The table lists the band gaps of 13 crystals of space group Cm, calculated with AM05 in Quantum ESPRESSO 7.5. Structural relaxation had been carried out beforehand with PBEsol. The column of mean atomic mass is derived from the formula of each crystal rather than calculated.

| crystal | mean atomic mass (u) | band gap (eV) |
|---|---|---|
| ScAl2GaN4 | 28.08 | 2.99 |
| YAlGaN3 | 37.94 | 2.30 |
| YScAlInN4 | 41.46 | 1.22 |
| Ga3InN4 | 47.50 | 1.03 |
| GaIn2Sb3N6 | 62.39 | 0.76 |
| YScGaN3 | 40.93 | 0.72 |
| GaInAsP | 72.61 | 0.35 |
| Ge4SnTe4Se | 99.86 | 0.28 |
| Mg2ZnHgTe2S2 | 79.24 | 0.27 |
| In3AsP2 | 80.22 | 0.23 |
| Sn4Te3S5 | 84.83 | 0.00 |
| Si8Ge5C3 | 38.99 | 0.00 |
| Hf4Te3S5 | 104.75 | 0.00 |

The 3 crystals that contain aluminium have a mean band gap of 2.17 eV. For the others, the mean is 0.36 eV. For most crystals in the table, a higher mean atomic mass corresponds to a smaller band gap. The trend is broken by GaInAsP and Si8Ge5C3. With 72.61 u, GaInAsP has a higher mean atomic mass than Si8Ge5C3 with 38.99 u, but the band gap of GaInAsP (0.35 eV) is larger than that of Si8Ge5C3 (0.00 eV).